The defect formation energy, outward shift of the neighbours and maximum shift of a host atom of 13 point defects in crystals that contain indium were calculated with PET-MAD-S 1.6 in UPET 0.3.1, and the results are collected in the following table.

\begin{tabular}{lrrrrr}
\hline
crystal & crystal structure & defect & defect formation energy (eV) & mean outward shift of neighbours (Å) & max. shift of a host atom (Å) \\
\hline
GaInTe2 & R-3m & Ga-on-Te antisite, cell of 28 atoms & 0.8 & -0.216 & 0.2 \\
GaInAsN & R3m & Ga-on-In antisite, cell of 28 atoms & 0.2 & -0.175 & 0.2 \\
Ga3In2Sb5 & C2 & In-on-Ga antisite (site 1 of 2), cell of 30 atoms & 0.0 & 0.133 & 0.1 \\
GaIn2Te3 & P-3m1 & Te-on-Ga antisite, cell of 24 atoms & 1.0 & 0.108 & 0.1 \\
Ga2InBi3 & P3m1 & Bi vacancy (next to 4 Ga), cell of 23 atoms & 2.4 & -0.024 & 0.9 \\
KGa2In2 & I4/mmm & K-on-In antisite, cell of 25 atoms & 1.1 & 0.251 & 0.3 \\
Li2In2SeS3 & C2 & Se-on-S antisite (site 2 of 2), cell of 48 atoms & 0.2 & 0.091 & 0.1 \\
InAgSe2 & P4/nmm & In-on-Ag antisite, cell of 32 atoms & -1.0 & -0.083 & 0.2 \\
AlIn5As6 & Cm & Al-on-As antisite (site 1 of 6), cell of 36 atoms & 2.9 & 0.033 & 0.2 \\
Al3InSb2AsP & Pmm2 & In-on-P antisite, cell of 32 atoms & 2.6 & 0.177 & 0.3 \\
ScIn3 & Cu3Au type & Sc vacancy, cell of 31 atoms & 1.6 & -0.064 & 0.1 \\
In4AsN3 & P-43m & In vacancy, cell of 31 atoms & 2.3 & -0.791 & 2.2 \\
AlIn2P3 & P-3m1 & In-on-P antisite (next to 6 In), cell of 24 atoms & 1.0 & 0.169 & 0.2 \\
\hline
\end{tabular}

The outward shift of the neighbours is largest for the K-on-In antisite in KGa2In2, at 0.251 Å, and smallest for the In vacancy in In4AsN3, at -0.791 Å. No clear connection between the defect formation energy and the outward shift of the neighbours can be read from these values. The defect energies are for neutral defects, with atoms exchanged with the pure elements.